# Crystals of space group C2/m, calculated density and band gap

Below are density and band gap for 8 crystals of space group C2/m. These are calculated values, obtained with optB88-vdW in SIESTA 5.4.2.

| crystal | density (g/cm³) | band gap (eV) |
|---|---|---|
| Zr5TiN6 | 6.87 | 0.0 |
| IrTe2 | 9.69 | 0.0 |
| TaCu | 13.27 | 0.0 |
| TaNb4As5 | 8.20 | 0.0 |
| Mg3As2 | 3.39 | 0.9 |
| MgGeO3 | 4.55 | 2.1 |
| CaC2 | 2.19 | 2.2 |
| Li5TaO5 | 4.47 | 3.7 |

- The density is 4.55 g/cm³ for MgGeO3 and 4.47 g/cm³ for Li5TaO5, almost equal. The band gap, however, is 2.1 eV and 3.7 eV.
- Where the density is higher, the band gap is mostly smaller.
- An exception: MgGeO3 has a higher density than Mg3As2 (4.55 g/cm³ against 3.39 g/cm³), yet its band gap of 2.1 eV is larger than the 0.9 eV of Mg3As2.